Calculated surface energy and maximum atomic spin moment of films that contain tellurium

For 6 films that contain tellurium, the surface energy and maximum atomic spin moment come from calculations with PBE in Quantum ESPRESSO 7.5. The table collects them.

| crystal | crystal structure | film | surface energy (J/m²) | max. spin moment of an atom (μB) |
|---|---|---|---|---|
| MnTe(10-10) | NiAs type | 11.0 Å | 0.4 | 3.926 |
| Mn2TeS(11-20) | R3m | 4.2 Å | 0.3 | 4.137 |
| MnFeTe2(10-10) | P-3m1 | 14.4 Å | 0.5 | 3.671 |
| MnZnTe2(10-10) | P-3m1 | 14.2 Å | 0.2 | 4.231 |
| MnTe2(001) | Pa-3 | 6.7 Å | 0.2 | 3.814 |
| CrNiTe2(11-20) | P-3m1 | 8.0 Å | 0.5 | 3.063 |

The maximum atomic spin moment and the surface energy tend to move in opposite directions. A larger maximum atomic spin moment usually comes with a lower surface energy. Mn2TeS(11-20) and MnTe2(001) break the tendency. With 4.137 μB, Mn2TeS(11-20) has a larger maximum atomic spin moment than MnTe2(001), which has 3.814 μB. Yet the surface energy of Mn2TeS(11-20), 0.3 J/m², is higher than that of MnTe2(001), 0.2 J/m².